# Tin-doped crystals: distance to the site's neighbours, substitution energy and change in volume per atom

The following table gives calculated distance to the site's neighbours, substitution energy and change in volume per atom for 13 tin-doped crystals. The calculations used PET-OMat-S and were carried out with UPET 0.3.1.

```
crystal     crystal structure                                                                 defect  mean distance to neighbours (Å)  substitution energy (eV)  change in volume (%)
CrH2                 fluorite                                             Sn-doped, cell of 24 atoms                            2.318                      2.77                  14.0
LaAlO3                   Imma                                             Sn-doped, cell of 40 atoms                            2.039                      5.49                   3.3
YIr2Si2                I4/mmm                                             Sn-doped, cell of 25 atoms                            2.609                      1.99                   2.8
Al2CoAg                P4/mmm                                             Sn-doped, cell of 32 atoms                            2.616                      1.32                   2.4
Si3GeC2                    Pm                                             Sn-doped, cell of 24 atoms                            2.446                      1.71                   2.4
AlCu3                  P4/mmm                                             Sn-doped, cell of 32 atoms                            2.686                      1.05                   2.1
ZnCu2SiTe4              I-42m                                             Sn-doped, cell of 32 atoms                            2.806                     −0.27                   2.0
MnZnS2                   P3m1                                             Sn-doped, cell of 36 atoms                            2.706                      1.06                   2.0
BaSi2                  P4_332                                             Sn-doped, cell of 48 atoms                            2.692                      0.01                   1.3
Al2Pt            antifluorite                                             Sn-doped, cell of 48 atoms                            2.802                      2.90                   1.3
GaN                    Cmc2_1  Sn-doped, −1.2% biaxial strain in the (11-20) plane, cell of 32 atoms                            2.054                      2.32                   1.1
Nb3Ga                   Pm-3n                                             Sn-doped, cell of 32 atoms                            2.982                      0.07                   1.1
Ti4Sb3                  I-43d                                             Sn-doped, cell of 28 atoms                            2.861                      0.34                   0.0
```

Across the table, the change in volume per atom mostly falls as the distance to the site's neighbours rises, though not in every case. One case that departs from this is Sn-doped AlCu3, whose distance to the site's neighbours of 2.686 Å exceeds the 2.054 Å of Sn-doped GaN, while its change in volume per atom of 2.1 % is larger than the 1.1 % of Sn-doped GaN. Within the table, the change in volume per atom is largest for Sn-doped CrH2, at 14.0 %, and smallest for Sn-doped Ti4Sb3, at 0.0 %. Only neutral defects are included, and the energies assume that atoms are exchanged with the pure elements.